**Net spin moment per atom, density, band gap and volume per atom for a set of crystals that contain caesium**

Listed below are 6 crystals that contain caesium with their net spin moment per atom, density, band gap and volume per atom. These are calculated values, obtained with r2SCAN in the unnamed code.

\begin{tabular}{lrrrrr}
\hline
crystal & structure & net moment per atom (μB) & density (g/cm³) & band gap (eV) & volume per atom (Å³) \\
\hline
CsNiCl3 & P6\_3/mmc & 0.4 & 3.7 & 2.34 & 26.9 \\
CsRbNi2Cl6 & P-6m2 & 0.4 & 3.5 & 2.31 & 26.0 \\
Cs2LiCoF6 & R-3m & 0.4 & 4.7 & 0.00 & 15.8 \\
Cs3CeF6 & Fm-3m & 0.1 & 4.1 & 0.96 & 26.3 \\
CsVI3 & P6\_3/mmc & 0.6 & 4.6 & 1.66 & 40.6 \\
CsCrS2 & R-3m & 0.8 & 4.5 & 1.73 & 23.1 \\
\hline
\end{tabular}

The band gap and the density tend to move in opposite directions: crystals with a larger band gap mostly show a lower density. An exception can be seen in CsNiCl3, whose band gap (2.34 eV) is larger than that of CsRbNi2Cl6 (2.31 eV), while its density (3.7 g/cm³) is higher than that of CsRbNi2Cl6 (3.5 g/cm³). The band gap ranges from 0.00 eV for Cs2LiCoF6 to 2.34 eV for CsNiCl3.